# Results for films with (001) faces that contain iron: maximum atomic spin moment and mean nearest-neighbour distance

The following values of maximum atomic spin moment and mean nearest-neighbour distance were obtained from PBE calculations in the unnamed code for 13 films with (001) faces that contain iron.

| crystal | crystal structure | film | max. spin moment of an atom (μB) | mean nearest-neighbour distance (Å) |
|---|---|---|---|---|
| MnFeGe2(001) | P2_1 | 14.1 Å | 2.47 | 2.406 |
| FeSb2(001) | Pnnm | 6.6 Å | 2.20 | 2.507 |
| HfFe2Ni2As2(001) | – | 8 Å, Fe at the surface | 2.57 | 2.447 |
| MnFe6(001) | C2/m | 5.6 Å | 2.79 | 2.470 |
| FeNi(001) | Cccm | 3.7 Å | 2.92 | 2.363 |
| Fe5Ni7Ru2(001) | – | 9 Å, Ru at the surface | 2.75 | 2.459 |
| FeNi2(001) | I4/mmm | 5.3 Å | 2.68 | 2.466 |
| Fe2TeO6(001) | P4_2/mnm | 13.4 Å | 3.43 | 1.900 |
| Mn2Fe5Ni7(001) | – | 9 Å, Mn at the surface | 3.77 | 2.463 |
| Fe3Ni4(001) | C2/m | 11.6 Å | 2.68 | 2.448 |
| FeGe(001) | P2_13 | 7.0 Å | 2.00 | 2.388 |
| FeSiO3(001) | C2/c | 9.9 Å | 3.37 | 1.701 |
| Fe(001) | fcc | 14.0 Å | 2.72 | 2.463 |

The mean nearest-neighbour distance ranges from 1.701 Å for FeSiO3(001) to 2.507 Å for FeSb2(001). In this set of crystals, the mean nearest-neighbour distance does not follow the maximum atomic spin moment in any recognizable way.